# Minimum direct gaps for a set of crystals of space group P3m1

PBE0@PBE calculations in GPAW 26.7.0 give the minimum direct gaps of the 14 crystals of space group P3m1 listed here. Relaxation of the structures was done separately, with PBE. The mean atomic mass follows directly from each formula.

```
crystal      mean atomic mass (u)  minimum direct gap (eV)
Al3Ga2BP6                      35                    2.089
LuYO3                          62                    6.661
AlB2AsP2                       31                    3.087
MgCdTe2                        98                    2.628
AlGa4InP6                      51                    2.392
MgCd3Te2Se2                    97                    1.823
AlGaInP3                       51                    2.459
Ga3InP4                        56                    2.097
SiC                            20                    4.562
GaBPN                          31                    1.911
B3SbAsP                        43                    2.895
Al2GaP3                        36                    3.536
AlInB2N4                       27                    2.525
MgHgS2                         72                    2.359
```

The mean atomic mass does not follow the minimum direct gap in any clear way here. The largest minimum direct gap in the table belongs to LuYO3, 6.661 eV, the smallest to MgCd3Te2Se2, 1.823 eV.